# Table of films with (10-10) faces that contain oxygen with computed band gap, surface energy and density of states near the Fermi level

For 8 films with (10-10) faces that contain oxygen, we calculated band gap, surface energy and density of states near the Fermi level with r2SCAN as implemented in the unnamed plane-wave code, and the results are collected below.

| crystal | crystal structure | film | band gap (eV) | surface energy (J/m²) | DOS within 0.2 eV of the Fermi level (states/eV per atom) |
|---|---|---|---|---|---|
| Y2CO(10-10) | R-3m | 5.0 Å | 0.00 | 2.04 | 0.3 |
| Mn2ZnO6(10-10) | P-31m | 12.4 Å | 0.00 | 0.34 | 0.3 |
| ZrO(10-10) | P-62m | 16.7 Å | 0.00 | 2.47 | 0.3 |
| CoPdO2(10-10) | R-3m | 4.1 Å | 0.00 | 2.16 | 0.8 |
| Ti2O(10-10) | CdI2 type | 15.5 Å | 0.00 | 2.96 | 0.9 |
| CrAg2O2(10-10) | P-3m1 | 5.0 Å | 0.00 | 1.20 | 0.3 |
| Ti6NO(10-10) | P-31c | 8.9 Å | 0.00 | 2.15 | 0.7 |
| Ta2NbO6(10-10) | P-3m1 | 12.6 Å | 0.00 | 0.47 | 0.3 |

At one end of the surface energy range we find Ti2O(10-10) with 2.96 J/m², and at the other end Mn2ZnO6(10-10) with 0.34 J/m². If you compare crystals two at a time, the one with the higher surface energy mostly also has the higher density of states near the Fermi level. The tendency does not hold for ZrO(10-10) compared with Ti6NO(10-10). Although the surface energy of ZrO(10-10) is higher, at 2.47 J/m² against 2.15 J/m², its density of states near the Fermi level of 0.3 states/eV per atom is lower than the 0.7 states/eV per atom of Ti6NO(10-10).